Table of change in volume per atom and distance to the site's neighbours: point defects in crystals that contain lithium

Using VASP 6.6.1 at the PBE level, I obtained the change in volume per atom and distance to the site's neighbours of 9 point defects in crystals that contain lithium, as listed below.

| crystal | crystal structure | defect | change in volume (%) | mean distance to neighbours (Å) |
|---|---|---|---|---|
| NaLiTa2O6 | R3 | Nb-doped, cell of 40 atoms | 0.0 | 2.01 |
| LiNbO3 | R3c | 25% Mn | 2.0 | 2.21 |
| NaLiSc2Te4 | P4/mmm | 25% Br | -2.7 | 2.96 |
| LiZnSb | P4/nmm | 25% Ge, +0.5% biaxial strain in the (100) plane | -3.4 | 2.82 |
| Li2CuO2 | Immm | 10% F | 1.7 | 2.06 |
| Ca2LiMg | Heusler | Sr-doped, cell of 32 atoms | 1.1 | 3.52 |
| Li16Nb2N8O | R-3 | Pb-doped, cell of 27 atoms | 23.4 | 2.92 |
| Li4AgF5 | R-3m | Pb-doped, cell of 40 atoms | 2.6 | 2.57 |
| Li5PCl2 | P2/m | Na-doped, cell of 32 atoms | 2.5 | 2.74 |

The change in volume per atom is largest for Pb-doped Li16Nb2N8O, with 23.4 %, and smallest for LiZnSb with 25% Ge, with -3.4 %. No clear tendency links the change in volume per atom to the distance to the site's neighbours among these crystals.